### Band gap, mean nearest-neighbour distance and estimated Vickers hardness of crystals of three elements

Here we look at 11 crystals of three elements. For each one, the band gap, mean nearest-neighbour distance and estimated Vickers hardness were calculated with optB88-vdW, using CP2K.

```
crystal          band gap (eV)  mean nearest-neighbour distance (Å)  estimated Vickers hardness (GPa)
In2SbAs (R3m)            0.000                               2.7432                               3.0
InBSb2 (R3m)             0.000                               2.4726                               3.3
GaAlSb2 (P-4m2)          0.298                               2.6977                               4.4
GaAlAs2 (P-4m2)          0.763                               2.4867                               6.1
Al4As3P (P-43m)          1.613                               2.4344                               6.6
Al3As2P (I-4m2)          1.724                               2.4389                               6.7
Si2Ge3Sn (Imm2)          0.190                               2.4640                               6.8
Si7Ge4Sn3 (Cm)           0.310                               2.4559                               7.0
GaAlP2 (P-4m2)           1.645                               2.3813                               7.5
Al2PN (P3m1)             0.000                               2.0358                               9.6
InAlN2 (P3m1)            0.858                               1.9679                              11.4
```

As a rule, crystals with a higher estimated Vickers hardness have a smaller mean nearest-neighbour distance, though there are exceptions. Compared with Al4As3P, Si2Ge3Sn has the higher estimated Vickers hardness (6.8 GPa against 6.6 GPa), yet its mean nearest-neighbour distance of 2.4640 Å is larger than the 2.4344 Å of Al4As3P.

Only one element differs along the series GaAlP2 7.5 GPa, GaAlAs2 6.1 GPa, GaAlSb2 4.4 GPa, each time taking the next element down the same group, and each step brings a fall in the estimated Vickers hardness. Of the crystals in the table, InAlN2 has the highest estimated Vickers hardness, at 11.4 GPa, and In2SbAs has the lowest, at 3.0 GPa.